Mean nearest-neighbour distance and density of states near the Fermi level of crystals of three elements

This table records the calculated mean nearest-neighbour distance and density of states near the Fermi level for 10 crystals of three elements. All calculations were done with optB86b-vdW in VASP.

| crystal | mean nearest-neighbour distance (Å) | DOS within 0.2 eV of the Fermi level (states/eV per atom) |
|---|---|---|
| Cd2TeSe (P-6m2) | 2.9310 | 0.16 |
| BaZnSi (P6_3/mmc) | 2.8375 | 0.30 |
| Ta4Al3Ru (Im-3m) | 2.7648 | 0.95 |
| TaAl2Ni (I-4m2) | 2.6816 | 0.78 |
| Y3ScO (Pm-3m) | 2.6127 | 1.20 |
| LiAl2Rh (Heusler) | 2.6049 | 0.37 |
| NiCu2Ag (P4mm) | 2.5191 | 0.54 |
| Al2Ni3Cu (P4/mmm) | 2.4597 | 0.52 |
| CoRuSi4 (R-3m) | 2.3205 | 0.32 |
| Ta5NbC3 (P31m) | 2.1882 | 0.26 |

The density of states near the Fermi level did not follow the mean nearest-neighbour distance in any clear way across these crystals. The density of states near the Fermi level ranged from 0.16 states/eV per atom for Cd2TeSe to 1.20 states/eV per atom for Y3ScO, so these two crystals had the lowest and the highest density of states near the Fermi level in the set.